Crystals of space group C222 that contain oxygen: lattice parameter b, shear modulus and lattice parameter c

Listed are 11 crystals of space group C222 that contain oxygen with their lattice parameter b, shear modulus and lattice parameter c, as calculated with SevenNet-l3i5 in SevenNet.

| crystal | b (Å) | shear modulus (GPa) | c (Å) |
|---|---|---|---|
| Ti3NbO8 | 9.70 | 35.10 | 5.50 |
| Ti3WO8 | 9.85 | 33.89 | 5.50 |
| Hf2SiGeO8 | 9.99 | 62.47 | 5.38 |
| ZrTi2NbO8 | 10.07 | 31.46 | 5.58 |
| ZrHfGe2O8 | 10.25 | 52.68 | 5.48 |
| Zr2GeO6 | 10.28 | 14.43 | 6.60 |
| Hf2TiO6 | 10.39 | 15.05 | 6.61 |
| ZrHfRu2O8 | 10.42 | 35.67 | 5.56 |
| ZrHfNb2O8 | 10.45 | 26.63 | 5.69 |
| Hf3NbO8 | 10.50 | 33.08 | 5.68 |
| Zr3HfO8 | 10.77 | 39.17 | 5.72 |

Crystals with a higher shear modulus mostly have a smaller lattice parameter c. Zr3HfO8 departs from this. Its shear modulus is higher than that of Ti3WO8 (39.17 GPa against 33.89 GPa), yet its lattice parameter c is larger (5.72 Å against 5.50 Å). The shear modulus is highest for Hf2SiGeO8, at 62.47 GPa, and lowest for Zr2GeO6, at 14.43 GPa.